# Degree of spin polarisation near the Fermi level, mean nearest-neighbour distance, density and net spin moment per atom in crystals that contain copper

Listed are 12 crystals that contain copper with their degree of spin polarisation near the Fermi level, mean nearest-neighbour distance, density and net spin moment per atom, as calculated with PBE in SIESTA.

```
crystal   structure  degree of spin polarisation (%)  mean nearest-neighbour distance (Å)  density (g/cm³)  net moment per atom (μB)
Ti2CoCu      P4/mmm                             6.24                                2.601            6.549                      0.11
Cu2PtRh        P3m1                            11.33                                2.631           12.890                      0.12
CoCu4Ag          Pm                            56.70                                2.546            9.108                      0.25
Ni2CuIr3       P3m1                            20.91                                2.582           15.892                      0.29
CoCu3         P-6m2                            49.28                                2.527            8.891                      0.39
TiCu      CsCl type                             4.71                                2.664            6.352                      0.45
CoNiCu2        P4mm                            57.56                                2.481            8.925                      0.54
CoCu2        I4/mmm                            62.77                                2.494            8.867                      0.55
CoNiCu2        P3m1                            65.02                                2.485            8.906                      0.56
Co2Cu2Ru     I4/mmm                            36.19                                2.494            9.552                      0.67
CoCu        WC type                            66.67                                2.496            8.904                      0.83
Mn2ZnCu      P4/mmm                            53.48                                2.597            7.234                      1.81
```

The degree of spin polarisation near the Fermi level ranges from 4.71 % for TiCu to 66.67 % for CoCu. The degree of spin polarisation near the Fermi level broadly runs against the mean nearest-neighbour distance: crystals whose mean nearest-neighbour distance is larger mostly have a lower degree of spin polarisation near the Fermi level. CoCu4Ag departs from this: its mean nearest-neighbour distance is larger than that of Co2Cu2Ru (2.546 Å against 2.494 Å), yet its degree of spin polarisation near the Fermi level is higher (56.70 % against 36.19 %). A second deviation occurs between CoCu and CoNiCu2 (P4mm), where the larger mean nearest-neighbour distance belongs to CoCu (2.496 Å against 2.481 Å) but the degree of spin polarisation near the Fermi level of CoCu, 66.67 %, is higher than that of CoNiCu2 (P4mm), 57.56 %. The mean nearest-neighbour distance of Co2Cu2Ru (2.494 Å) is close to that of CoCu (2.496 Å), while the degree of spin polarisation near the Fermi level is 36.19 % and 66.67 % respectively. The 8 crystals that contain cobalt have a mean degree of spin polarisation near the Fermi level of 50.05 %, the others one of 22.61 %. Densities from PBE are usually slightly too low, because the volumes it gives are slightly larger than measured.